Crystals that contain chlorine and their calculated density, band gap and volume per atom

The density, band gap and volume per atom of 17 crystals that contain chlorine, calculated at the r2SCAN+D4 level with VASP 6.6.1, are listed in the table.

| crystal | structure | density (g/cm³) | band gap (eV) | volume per atom (Å³) |
|---|---|---|---|---|
| ZnSCl | P2_1/m | 3.918 | 0.00 | 18.775 |
| LaClO | P4/nmm | 5.436 | 4.57 | 19.381 |
| LiCl | I4/mmm | 1.764 | 6.44 | 19.947 |
| CdSCl | P2_1/m | 4.481 | 0.00 | 22.227 |
| Au5PS4Cl2 | Cm | 7.497 | 1.62 | 22.424 |
| Cu2ICl | P-4m2 | 5.269 | 1.19 | 22.806 |
| HgSCl | P2_1/m | 5.941 | 0.00 | 24.979 |
| BiSCl | Pnma | 5.883 | 2.18 | 26.012 |
| MgCl2 | P-4m2 | 2.009 | 5.75 | 26.237 |
| K4BrCl3 | Im-3m | 2.575 | 5.53 | 27.624 |
| BiSeCl | Pnma | 6.360 | 1.97 | 28.147 |
| K2BrCl | P4/mmm | 2.791 | 5.19 | 28.785 |
| K4Br3Cl | Im-3m | 2.996 | 5.02 | 29.895 |
| KCl | rock salt | 2.013 | 5.88 | 30.754 |
| K4ICl3 | Pm-3m | 2.330 | 5.25 | 34.713 |
| RbCl | rock salt | 2.807 | 5.59 | 35.770 |
| TeCl2 | rutile | 2.784 | 1.11 | 39.469 |

A higher density is generally accompanied by a smaller band gap, although the trend is not strict. An exception is provided by LaClO and TeCl2: LaClO has the higher density (5.436 g/cm³ against 2.784 g/cm³), yet its band gap is larger (4.57 eV against 1.11 eV). Another deviation is observed for BiSeCl relative to ZnSCl. The density of BiSeCl is higher, at 6.360 g/cm³ compared with 3.918 g/cm³, whereas its band gap is larger, at 1.97 eV compared with 0.00 eV. RbCl and TeCl2 have nearly the same density (2.807 g/cm³ and 2.784 g/cm³) but clearly different band gaps (5.59 eV and 1.11 eV).